Table of mean nearest-neighbour distance, electron affinity, surface energy and minimum direct gap, films that contain mercury

For 7 films that contain mercury, the mean nearest-neighbour distance, electron affinity, surface energy and minimum direct gap were calculated with LDA in SIESTA 5.4.2. The values are given below.

```
crystal,crystal structure,film,mean nearest-neighbour distance (Å),electron affinity (eV),surface energy (J/m²),minimum direct gap (eV)
Hg2AsI(11-20),R3m,4.4 Å,2.606,3.450,0.2,2.4
CdHgSeS(11-20),P3m1,4.2 Å,2.476,3.775,0.4,2.1
CdHgS2(11-20),R3m,4.1 Å,2.439,3.890,0.5,1.8
ZnHg2Te2Se(100),Imm2,4.4 Å,2.587,3.818,0.3,1.6
ZnHgTeSe(11-20),P3m1,8.5 Å,2.526,3.950,0.2,1.5
Zn2CdHg3Te6(010),Cm,13.4 Å,2.670,4.042,0.3,1.2
HgSe(110),zinc blende,13.0 Å,2.590,4.973,0.4,0.4
```

As a rule, the minimum direct gap falls as the electron affinity rises in this table. CdHgS2(11-20) and ZnHg2Te2Se(100) run against this. CdHgS2(11-20) has the larger electron affinity (3.890 eV against 3.818 eV), but its minimum direct gap, 1.8 eV, is larger than the 1.6 eV of ZnHg2Te2Se(100). The minimum direct gap ranges from 0.4 eV for HgSe(110) to 2.4 eV for Hg2AsI(11-20).